## Band gap, mean nearest-neighbour distance, bulk modulus and elastic constant C33 of crystals that contain oxygen

Below, band gap, mean nearest-neighbour distance, bulk modulus and elastic constant C33 for 10 crystals that contain oxygen. All of it was calculated in the unnamed plane-wave code at the r2SCAN level.

```
crystal,structure,band gap (eV),mean nearest-neighbour distance (Å),bulk modulus (GPa),C33 (GPa)
CdO,wurtzite,0.2,2.19,100,92
CdBiO3,R3,1.2,2.17,117,129
InAgO2,R-3m,0.7,2.11,127,325
Y2CuO4,I4/mmm,0.0,2.10,161,267
Cd2BiSbO6,R3,2.1,2.09,125,142
CdSbO3,R3,1.6,2.08,122,142
SrTiO3,R3m,2.4,2.07,153,283
BaSrTi2O6,R3m,2.6,2.06,130,255
BaTiO3,R3m,2.9,2.05,115,240
ZnO,wurtzite,1.2,1.97,150,221
```

The highest elastic constant C33 belongs to InAgO2, at 325 GPa, and the lowest elastic constant C33 to CdO, at 92 GPa. Sort by bulk modulus and the elastic constant C33 mostly climbs along, though a few crystals step out of line.

Compare Cd2BiSbO6 and BaTiO3. The bulk modulus of Cd2BiSbO6 is higher (125 GPa against 115 GPa), but its elastic constant C33 is lower (142 GPa against 240 GPa). InAgO2 and Cd2BiSbO6 match in bulk modulus, 127 GPa to 125 GPa, yet differ clearly in elastic constant C33, 325 GPa to 142 GPa. For the 4 crystals that contain cadmium, the mean elastic constant C33 comes to 126 GPa. The others average 265 GPa.